Table of volume per atom and formation energy for crystals of space group C2/m

For 10 crystals of space group C2/m I calculated the volume per atom and formation energy with PBEsol, running the calculations in VASP. The results are in the table that follows. The mean atomic mass is not a result of the calculations. It follows from the formula.

| crystal | volume per atom (Å³) | formation energy (eV/atom) | mean atomic mass (u) |
|---|---|---|---|
| LiCuO2 | 9.3 | -1.16 | 25.6 |
| Sc7AlN8 | 10.9 | -1.96 | 28.4 |
| CaZrCo4Si4 | 13.7 | -0.77 | 47.9 |
| ZrNb4N5 | 10.8 | -1.37 | 53.3 |
| ZrMo5N6 | 10.1 | -0.79 | 54.6 |
| LaGa2Ag3O6 | 13.8 | -1.55 | 58.2 |
| Co3Ni | 10.4 | 0.01 | 58.9 |
| Co2NiPtGe8 | 15.5 | -0.26 | 79.4 |
| Ta6C5 | 11.8 | -0.71 | 104.2 |
| Cd3Te2Se | 25.5 | -0.31 | 111.9 |

On the whole, the mean atomic mass is higher where the formation energy is higher, though not in every case. CaZrCo4Si4 and LaGa2Ag3O6 go against this: with -0.77 eV/atom against -1.55 eV/atom, CaZrCo4Si4 has the higher formation energy, while its mean atomic mass (47.9 u) is lower than that of LaGa2Ag3O6 (58.2 u).